Calculations with PET-OMat-S in UPET gave the lattice parameter a, density and formation energy of the 17 crystals of space group I-42m that contain selenium listed here.

| crystal | a (Å) | density (g/cm³) | formation energy (eV/atom) |
|---|---|---|---|
| MgAl2Se4 | 5.506 | 3.62 | −0.971 |
| MgGa2Se4 | 5.549 | 4.36 | −0.772 |
| Zn2AlCuSe4 | 5.693 | 4.87 | −0.669 |
| Cu3SbSe4 | 5.722 | 5.60 | −0.184 |
| Cu2ZnSnSe4 | 5.756 | 5.45 | −0.392 |
| FeCu2SnSe4 | 5.763 | 5.45 | −0.244 |
| CdCu2GeSe4 | 5.823 | 5.46 | −0.340 |
| MgCu2SnSe4 | 5.844 | 4.93 | −0.517 |
| MgIn2Se4 | 5.888 | 4.56 | −0.747 |
| ZnIn2Se4 | 5.888 | 5.08 | −0.602 |
| Zn2GaAgSe4 | 5.893 | 5.25 | −0.574 |
| GaCd2CuSe4 | 5.910 | 5.37 | −0.527 |
| Cu2HgSnSe4 | 5.918 | 6.21 | −0.272 |
| ZnAu2SnSe4 | 5.955 | 6.87 | −0.248 |
| Ca2GaCuSe4 | 6.084 | 3.82 | −1.039 |
| Al3GaSe4 | 7.849 | 4.09 | −0.371 |
| GaIn3Se4 | 8.170 | 5.43 | −0.478 |

- Crystals with a higher density tended to have a higher formation energy as well.
- Not every crystal followed this tendency. ZnIn2Se4, with a density of 5.08 g/cm³, had a higher density than Al3GaSe4 (4.09 g/cm³), yet its formation energy of −0.602 eV/atom was lower than the −0.371 eV/atom of Al3GaSe4.
- For the 4 crystals that contain magnesium, the mean formation energy came to −0.752 eV/atom. The remaining crystals averaged −0.457 eV/atom.
- Of the crystals listed, Cu3SbSe4 had the highest formation energy, −0.184 eV/atom, and Ca2GaCuSe4 had the lowest formation energy, −1.039 eV/atom.